### Refractive index, elastic constant C44 and minimum optical phonon frequency in crystals of two elements

We use the unnamed code to calculate, with PBE, the refractive index, elastic constant C44 and minimum optical phonon frequency of 7 crystals of two elements. The table collects the results.

| crystal | structure | long-wavelength refractive index | C44 (GPa) | min. optical phonon at Γ (cm⁻¹) |
|---|---|---|---|---|
| In2Te5 | I4/m | 3.600 | 8.0 | 41.1 |
| SiC | R3m | 2.667 | 160.5 | 162.8 |
| TiO2 | I4_1/amd | 2.581 | 48.1 | 111.9 |
| Ge3N4 | P6_3/m | 2.293 | 65.7 | 105.2 |
| BN | wurtzite | 2.150 | 330.0 | 471.8 |
| Si3N4 | P6_3/m | 2.069 | 99.7 | 176.4 |
| PbF2 | fluorite | 1.814 | 20.1 | 94.3 |

On the whole, the crystals with the higher elastic constant C44 also have the higher minimum optical phonon frequency. Compare SiC and Si3N4. The elastic constant C44 of SiC is higher, 160.5 GPa against 99.7 GPa, but its minimum optical phonon frequency is lower: 162.8 cm⁻¹ against 176.4 cm⁻¹. BN has the highest elastic constant C44 in the table, 330.0 GPa, and In2Te5 has the lowest elastic constant C44, 8.0 GPa.